For 15 crystals with the Heusler structure we calculated the density and lattice parameter a with CHGNet 0.3.0 in the chgnet package, and the table collects the results. The mean atomic mass is just the formula's atomic masses averaged, so it is not an output of the calculations.

```
crystal  density (g/cm³)  mean atomic mass (u)  a (Å)
LuInAu2            13.70                 170.9  6.921
MnGaPt2            14.16                 128.7  6.228
LiGa2Pt             9.64                  85.4  6.174
TiAl2Pt             8.28                  74.2  6.198
TiCo2Sn             8.40                  71.1  6.081
MnAlRu2             8.83                  71.0  5.979
TiFe2Sn             8.36                  69.6  6.046
LiGa2Pd             7.03                  63.2  6.206
LiGa2Ru             7.17                  61.9  6.119
MnGaCo2             8.60                  60.6  5.721
LiGa2Ni             6.54                  51.3  5.929
AlFeCo2             7.19                  50.2  5.701
MnAlNi2             6.86                  49.8  5.779
MnAlFe2             7.08                  48.4  5.662
LiAl2Rh             4.97                  41.0  6.026
```

Of all the crystals here, LuInAu2 has the largest lattice parameter a, at 6.921 Å, and MnAlFe2 has the smallest, at 5.662 Å. Roughly speaking, the crystals that have the higher mean atomic mass are also the ones with the larger lattice parameter a, though there are exceptions. One pair that breaks the pattern is MnGaCo2 and LiAl2Rh. The mean atomic mass of MnGaCo2 is 60.6 u and that of LiAl2Rh is 41.0 u, yet the lattice parameter a of MnGaCo2, 5.721 Å, is smaller than the 6.026 Å of LiAl2Rh.